This table covers 19 crystals of space group R3m that contain arsenic. For each, it gives the Poisson's ratio and formation energy. We calculated them with MACE-MPA-0+D3(BJ) in MACE 0.3.16.

```
crystal      Poisson's ratio  formation energy (eV/atom)
BiAsTe2S               0.206                       −0.18
In2AsP                 0.337                       −0.18
Al5As3P2               0.323                       −0.48
Al2AsP                 0.325                       −0.50
Ga2AsP                 0.285                       −0.36
Ga2In2Bi3As            0.363                        0.03
Al3In2As3P2            0.328                       −0.32
ZnAl4As4Se             0.321                       −0.47
Al3GaSbAs3             0.318                       −0.30
Ga2In2Sb3As            0.317                       −0.10
AlGa3SbAs3             0.301                       −0.27
Sb3AsTe4Se2            0.296                       −0.14
GaIn4As5               0.337                       −0.19
BeSnAs2                0.310                       −0.07
AgBiAsI                0.398                       −0.17
SbAsTeSe2              0.318                       −0.14
AlGaIn3As5             0.334                       −0.23
Al4SbAsP2              0.324                       −0.37
In5Sb2AsP2             0.347                       −0.08
```

In this set, the formation energy does not follow the Poisson's ratio in any clear way. In this table, the Poisson's ratio of AgBiAsI is the highest, at 0.398. That of BiAsTe2S is the lowest, at 0.206.